**Formation energy and mean nearest-neighbour distance for a set of crystals that contain tin**

For 14 crystals that contain tin, formation energy and mean nearest-neighbour distance were calculated with PBEsol using VASP. The results are given below. Mean atomic masses are derived from the formulas, not from the calculations.

```
crystal                 mean atomic mass (u)  formation energy (eV/atom)  mean nearest-neighbour distance (Å)
Ti2GeSnO8 (Cmm2)                          35                      -2.415                               1.9317
BaTiSnPbO6 (I-4)                          61                      -2.375                               2.1284
TiSn2O6 (C2)                              42                      -2.103                               1.9204
CsLuSn2O6 (I-42m)                         64                      -1.998                               2.1847
WSnO5 (Pmn2_1)                            55                      -1.855                               1.8865
ZnSnPbCl6 (P312)                          67                      -1.034                               2.5534
Pt2SiSn (Pmn2_1)                         134                      -0.627                               2.5342
Sn4Te3SeS4 (R3m)                          89                      -0.274                               2.6891
PdSnTe2 (P2_1/m)                         120                      -0.242                               2.6850
Cd2Hg4Sn2Te7S (I4/mmm)                   137                      -0.160                               2.9255
Li6CoSn2 (P-62m)                          38                      -0.058                               2.7229
CuAg2Au3Sn2 (Pn-3m)                      138                      -0.023                               2.8564
In5Sn (C2)                               115                       0.008                               3.2860
WSn2 (P6_222)                            140                       0.415                               2.8904
```

The highest formation energy in the table belongs to WSn2 (0.415 eV/atom), the lowest to Ti2GeSnO8 (-2.415 eV/atom). A higher formation energy mostly goes with a larger mean nearest-neighbour distance in this table. The tendency does not hold for WSnO5 compared with BaTiSnPbO6. With formation energy values of -1.855 eV/atom and -2.375 eV/atom, their mean nearest-neighbour distances are 1.8865 Å and 2.1284 Å, so the mean nearest-neighbour distance of WSnO5 is smaller. Averaged over the 5 entries that contain oxygen, the formation energy is -2.149 eV/atom, compared with -0.222 eV/atom for the rest.